Computed band gap, mean nearest-neighbour distance and effective hole mass of crystals of three elements

Using the unnamed code with PBEsol, we calculated the band gap, mean nearest-neighbour distance and effective hole mass of 6 crystals of three elements, and the results are collected in the table.

| crystal | band gap (eV) | mean nearest-neighbour distance (Å) | hole mass (mₑ) |
|---|---|---|---|
| GaAlSb2 (Pmn2_1) | 0.435 | 2.65 | 0.12 |
| In2AuCl3 (P-3m1) | 0.972 | 2.92 | 0.55 |
| Ag3PS4 (Pmn2_1) | 0.980 | 2.22 | 0.76 |
| HfTi3O8 (R-3m) | 1.354 | 2.04 | 0.64 |
| Au2BrCl (I4_1md) | 1.508 | 2.32 | 0.37 |
| LiScO2 (P6_3/mmc) | 3.776 | 1.85 | 1.13 |

Values of band gap range from 0.435 eV for GaAlSb2 up to 3.776 eV for LiScO2. Band gap and mean nearest-neighbour distance tend to move in opposite directions here: where the band gap is larger, the mean nearest-neighbour distance is usually smaller.

For In2AuCl3 (band gap 0.972 eV, mean nearest-neighbour distance 2.92 Å) and GaAlSb2 (band gap 0.435 eV, mean nearest-neighbour distance 2.65 Å), the tendency fails: the larger band gap belongs to In2AuCl3, yet its mean nearest-neighbour distance is larger. For In2AuCl3 and Ag3PS4, the band gap hardly differs (0.972 eV against 0.980 eV), while the mean nearest-neighbour distance does (2.92 Å against 2.22 Å).

With PBEsol, calculated band gaps usually come out smaller than measured values.